## Crystals that contain lead: band gap and mean nearest-neighbour distance

Calculated band gap and mean nearest-neighbour distance for 13 crystals that contain lead. Method optB88-vdW, program VASP 6.6.1. The mean atomic mass column comes from the formula, not from the calculations.

| crystal | mean atomic mass (u) | band gap (eV) | mean nearest-neighbour distance (Å) |
|---|---|---|---|
| CdPbI4 (P4/mmm) | 137.9 | 0.0 | 3.34 |
| PbTe (rock salt) | 167.4 | 0.8 | 3.28 |
| Pb2TeSe (R-3m) | 155.2 | 0.6 | 3.15 |
| Pb3SeS2 (P-3m1) | 127.4 | 0.5 | 3.01 |
| Pb2NCl (R-3m) | 116.0 | 0.0 | 2.73 |
| Ge7Sn3Pb2 (Cm) | 106.6 | 0.0 | 2.62 |
| Be2PbP2 (P-3m1) | 57.4 | 0.0 | 2.39 |
| HfPbSO2 (P4/mmm) | 89.9 | 1.5 | 2.33 |
| SnPbO3 (cubic perovskite) | 74.8 | 1.2 | 2.22 |
| PbO2 (Pbcn) | 79.7 | 0.0 | 2.17 |
| PbTiO3 (cubic perovskite) | 60.6 | 1.6 | 2.14 |
| PbTiO3 (P4mm) | 60.6 | 1.8 | 2.01 |
| PbB2C2 (I4/mcm) | 50.6 | 0.0 | 1.82 |

Crystals with a larger mean nearest-neighbour distance mostly have a higher mean atomic mass as well. Be2PbP2 and PbO2 go against the trend. Mean nearest-neighbour distance: 2.39 Å and 2.17 Å. Mean atomic mass: 57.4 u and 79.7 u, so the mean atomic mass of Be2PbP2 is lower. The largest mean nearest-neighbour distance belongs to CdPbI4 (3.34 Å) and the smallest to PbB2C2 (1.82 Å).